A data brief on crystals that contain gallium: formation energy, net spin moment per atom and volume per atom

For 9 crystals that contain gallium, the formation energy, net spin moment per atom and volume per atom were calculated with PBE+U, using VASP, and are listed in the table. The mean atomic mass is not a result of the calculations. It follows directly from the formula.

| crystal | formation energy (eV/atom) | mean atomic mass (u) | net moment per atom (μB) | volume per atom (Å³) |
|---|---|---|---|---|
| AlGaNiO4 (Imma) | −2.362 | 31.3 | 0.000 | 10.2 |
| Ga2Fe2SiO8 (C2/m) | −2.205 | 31.3 | 0.000 | 11.2 |
| Ca2CrGaO5 (Ima2) | −2.815 | 31.3 | 0.000 | 12.5 |
| Cr2Ga2In2O9 (Pbam) | −2.046 | 41.1 | 0.398 | 12.7 |
| Eu2Zn3Ga2Cu12 (R-3m) | −0.091 | 73.8 | 0.763 | 15.3 |
| Gd2MnGa8 (P4/mmm) | −0.395 | 84.3 | 1.080 | 19.1 |
| GdMg16Ga12 (I-43m) | −0.165 | 47.7 | 0.248 | 20.1 |
| Ca4GdGa2As6 (Pbam) | −0.970 | 69.7 | 0.539 | 24.5 |
| Gd5Ga2P (Amm2) | −0.655 | 119.6 | 4.756 | 26.1 |

Of the crystals listed, 4 contain gadolinium. Their mean net spin moment per atom is 1.656 μB, compared with 0.232 μB for the others. In most cases, a crystal whose net spin moment per atom is larger also has a higher mean atomic mass. One exception is Cr2Ga2In2O9. Its net spin moment per atom of 0.398 μB is larger than the 0.248 μB of GdMg16Ga12, but its mean atomic mass, 41.1 u, is lower than that of GdMg16Ga12, 47.7 u.